**Calculated effective hole mass and effective electron mass of crystals of space group Cm**

Here we report calculated effective hole mass and effective electron mass for 7 crystals of space group Cm. All values come from PBE calculations run in VASP.

```
crystal	hole mass (mₑ)	electron mass (mₑ)
AlGa6As5P2	0.113	0.049
MnSiCO	1.202	1.667
Al5Ga2As6P	0.204	0.095
Ga3InP4	0.214	0.107
GaInS3	1.127	0.163
Al3GaB2As6	0.203	0.215
Mg5MnTe4Se2	0.479	1.399
```

- At the top end of the effective electron mass values sits MnSiCO with 1.667 mₑ. At the bottom end is AlGa6As5P2 with 0.049 mₑ.
- Crystals with a larger effective electron mass tend to have a larger effective hole mass as well, though not necessarily without exceptions.
- One exception is given by Al3GaB2As6 and Ga3InP4: the effective electron mass is larger for Al3GaB2As6 (0.215 mₑ) than for Ga3InP4 (0.107 mₑ), while the effective hole mass is smaller for Al3GaB2As6 (0.203 mₑ) than for Ga3InP4 (0.214 mₑ).